The maximum zone-centre phonon frequency without LO shift and elastic constant C13 tabulated here were calculated for 17 crystals that contain copper. The calculations used PBEsol and were run in VASP.

```
crystal,"max. phonon at Γ, no LO shift (cm⁻¹)",C13 (GPa)
Cs2AlCuCl6 (P-3m1),345.75,5.68
Li2Cu2TeSe (P4mm),314.58,33.83
MgCuO2 (P-4m2),551.62,92.07
Li2CuBr3 (P-3m1),353.96,24.35
Sc2InCuO4 (P-6m2),712.49,79.44
CuS (P4_2/mmc),346.41,77.66
Cu3SbTe4 (I-42m),185.71,48.46
Cu2Pt3 (P-3m1),256.13,141.01
CuIr (P-3m1),249.40,146.29
TlCuO (P4_322),656.76,43.57
Zn2GaCuS4 (I-42m),350.41,68.40
Ga2CuSbS2 (I-4m2),316.51,55.96
GaCu2BS4 (I-42m),648.08,84.77
Cu2AgIr (P4/mmm),247.04,181.73
ZrAl2Cu (P4/nmm),333.20,72.60
TiCdCu2S4 (I-42m),413.80,73.83
GaTlCu2S4 (I-42m),351.29,64.72
```

There is no evident trend linking the elastic constant C13 to the maximum zone-centre phonon frequency without LO shift across these entries. The 3 crystals that contain oxygen have a mean maximum zone-centre phonon frequency without LO shift of 640.29 cm⁻¹, against 336.59 cm⁻¹ for the rest.

In terms of maximum zone-centre phonon frequency without LO shift, Sc2InCuO4 (712.49 cm⁻¹) and Cu3SbTe4 (185.71 cm⁻¹) mark the two ends of the range. The elastic constants C13 of Cs2AlCuCl6 and CuS, at 5.68 GPa and 77.66 GPa, are well apart, even though their maximum zone-centre phonon frequencies without LO shift are nearly equal at 345.75 cm⁻¹ and 346.41 cm⁻¹.